The table lists densities of states near the Fermi level for 10 crystals that contain caesium, calculated with PBE in Quantum ESPRESSO. These calculations use structures previously relaxed with PBEsol. Mean atomic mass comes from the formula alone, not from the calculations.

| crystal | structure | mean atomic mass (u) | DOS within 0.2 eV of the Fermi level (states/eV per atom) |
|---|---|---|---|
| Cs3Bi2 | C2/c | 163.34 | 1.180 |
| Cs2AuBr4 | I4/mmm | 111.77 | 0.345 |
| CsRb | P2_1/m | 109.19 | 1.024 |
| Cs2AuF4 | I4/mmm | 76.97 | 0.364 |
| CsTiICl2 | P4/mmm | 75.72 | 0.720 |
| Cs2InCoF6 | Fm-3m | 55.36 | 0.869 |
| Cs2CoAgF6 | Fm-3m | 54.66 | 0.938 |
| Cs2CoCuF6 | Fm-3m | 50.23 | 1.109 |
| Cs2NaCoF6 | Fm-3m | 46.17 | 0.757 |
| CsLi2CuS2 | P-6m2 | 45.74 | 0.174 |

Cs3Bi2 has the highest density of states near the Fermi level (1.180 states/eV per atom), CsLi2CuS2 the lowest (0.174 states/eV per atom). The density of states near the Fermi level and the mean atomic mass show no clear relation in this table.